## Band gaps of crystals of two elements

Calculated values of band gaps are given for 9 crystals of two elements. The calculations used G0W0@PBEsol in VASP. All structures were relaxed with r2SCAN before these calculations. The mean atomic mass is fixed by the formula and does not depend on the calculations.

| crystal | structure | mean atomic mass (u) | band gap (eV) |
|---|---|---|---|
| NbS | NiAs type | 62.48 | 0.0 |
| NbC | WC type | 52.46 | 0.0 |
| CuPt | CsCl type | 129.31 | 0.0 |
| AlPd | CsCl type | 66.70 | 0.0 |
| K3Sb | Fm-3m | 59.76 | 1.4 |
| MgSe | wurtzite | 51.64 | 4.1 |
| LiC | Immm | 9.48 | 5.4 |
| Al2O3 | Cmcm | 20.39 | 7.2 |
| CO2 | P6_222 | 14.67 | 9.3 |

Where the band gap is larger, the mean atomic mass is mostly lower. Compare K3Sb with NbC: the band gap is 1.4 eV against 0.0 eV, so larger for K3Sb, while the mean atomic mass of K3Sb is higher, 59.76 u against 52.46 u.